## Crystals that contain germanium: effective hole mass, effective electron mass and minimum direct gap

We compute the effective hole mass, effective electron mass and minimum direct gap of 15 crystals that contain germanium with PBEsol, using VASP, and collect the results in the table.

| crystal | structure | hole mass (mₑ) | electron mass (mₑ) | minimum direct gap (eV) |
|---|---|---|---|---|
| Ge4SnC | P2_1 | 0.2 | 0.07 | 0.47 |
| GeSn3O8 | Pmmm | 1.5 | 0.18 | 0.71 |
| Si3Ge4 | R3m | 0.1 | 0.25 | 0.67 |
| Si6Ge | R3m | 0.2 | 0.26 | 1.25 |
| Si3Ge5 | R3m | 0.1 | 0.27 | 0.61 |
| HfGe2SnO6 | I4/m | 0.9 | 0.40 | 1.88 |
| Si3GeO8 | P2 | 1.0 | 0.41 | 4.18 |
| Zr2SiGeO8 | C2/m | 1.7 | 0.43 | 1.28 |
| Y2MgGeO6 | P4/mmm | 0.9 | 0.54 | 2.90 |
| HfGeN2 | R3m | 0.6 | 0.54 | 1.37 |
| Li4SiGeO6 | Cm | 2.6 | 0.57 | 4.46 |
| KLiGe2 | Imm2 | 0.9 | 0.57 | 0.87 |
| SiGeO4 | P312 | 2.1 | 0.59 | 4.33 |
| HfPdGe | half-Heusler | 0.4 | 0.63 | 1.49 |
| Al2GeSnO6 | R3 | 1.6 | 0.70 | 1.91 |

The effective electron mass ranges from 0.07 mₑ for Ge4SnC to 0.70 mₑ for Al2GeSnO6. A larger effective electron mass tends to go with a larger minimum direct gap in this set. One exception involves KLiGe2 and HfGe2SnO6. The effective electron mass of KLiGe2 is larger (0.57 mₑ against 0.40 mₑ), but its minimum direct gap is smaller (0.87 eV against 1.88 eV).